Computed change in volume per atom and distance to the site's neighbours for point defects in crystals that contain cadmium

The 7 point defects in crystals that contain cadmium in the table below were calculated with MACE-MPA-0 in MACE, and for each we give the change in volume per atom and distance to the site's neighbours.

| crystal | crystal structure | defect | change in volume (%) | mean distance to neighbours (Å) |
|---|---|---|---|---|
| Cd5SeS4 | R3m | N-doped, cell of 30 atoms | −2.511 | 2.23 |
| Cd3Hg2Te5 | R3m | As-doped, cell of 30 atoms | −1.777 | 2.64 |
| GaCdSbS | R3m | Ge-doped, cell of 28 atoms | 0.033 | 2.59 |
| CdAs2 | I4_122 | 6.25% Ge, +1% biaxial strain in the (001) plane | 0.159 | 2.60 |
| ZnCdTe2 | P3m1 | 11.1% Mn, +2% biaxial strain in the (0001) plane | 0.184 | 2.80 |
| CdO | zinc blende | 6.25% Y | 0.545 | 2.17 |
| CdCu2GeS4 | Pmn2_1 | As-doped, cell of 32 atoms | 0.953 | 2.43 |

ZnCdTe2 with 11.1% Mn has the largest distance to the site's neighbours in the table, at 2.80 Å, and CdO with 6.25% Y has the smallest distance to the site's neighbours, at 2.17 Å. The distance to the site's neighbours and the change in volume per atom vary largely independently of each other across the table.